# Sheets that contain silicon: minimum direct gap, ionisation energy and layer spacing

The table below lists the minimum direct gap, ionisation energy and layer spacing of 8 sheets that contain silicon, all calculated with r2SCAN+D3(BJ) in the unnamed code.

```
crystal                  form  minimum direct gap (eV)  ionisation energy (eV)  layer spacing (Å)
SiS                  2 layers                      0.4                     5.1             6.8071
SiSbTe3              2 layers                      1.3                     4.9             7.2386
YSiTe3               3 layers                      1.3                     5.9             7.3022
SiBiTe3              3 layers                      1.3                     5.2             7.2798
ScSiSe3              4 layers                      1.6                     6.4             6.6415
SiTe2                2 layers                      1.6                     5.3             6.8428
SiS2       parallel, S over S                      2.3                     6.7             6.4048
Al2Si4O11            2 layers                      5.1                     7.3             9.2524
```

Within this table, knowing the minimum direct gap doesn't help much in guessing the layer spacing. Of all the crystals here, SiS2 has the smallest layer spacing, 6.4048 Å, and Al2Si4O11 the largest, 9.2524 Å.